**Density of states near the Fermi level, work function and net spin moment per atom in films that contain iron**

The density of states near the Fermi level, work function and net spin moment per atom shown here were calculated for 6 films that contain iron with CP2K at the PBE level. Structure relaxation had been done beforehand with PBEsol.

| crystal | crystal structure | film | DOS within 0.2 eV of the Fermi level (states/eV per atom) | work function (eV) | net moment per atom (μB) |
|---|---|---|---|---|---|
| Fe2B(101) | I4/mcm | 6.4 Å | 0.712 | 3.94 | 1.43 |
| AlFeCo(010) | – | 8 Å, Al at the surface | 0.705 | 4.48 | 1.22 |
| FeMo(010) | Cmme | 8.3 Å | 0.847 | 4.54 | 1.16 |
| Fe2PdPt(100) | I4/mmm | 5.7 Å | 0.872 | 4.68 | 1.75 |
| FeB(001) | Cmcm | 5.9 Å | 0.680 | 4.95 | 0.79 |
| Fe3NiB4(001) | – | 8 Å, Ni at the surface | 0.576 | 5.04 | 0.68 |

Fe2PdPt(100) and Fe3NiB4(001) mark the two ends of the range in density of states near the Fermi level, with 0.872 states/eV per atom and 0.576 states/eV per atom. For most crystals, the higher the density of states near the Fermi level, the larger the net spin moment per atom. The trend does not always hold. FeMo(010) has a higher density of states near the Fermi level than Fe2B(101) (0.847 states/eV per atom against 0.712 states/eV per atom), yet its net spin moment per atom is smaller: 1.16 μB compared with 1.43 μB.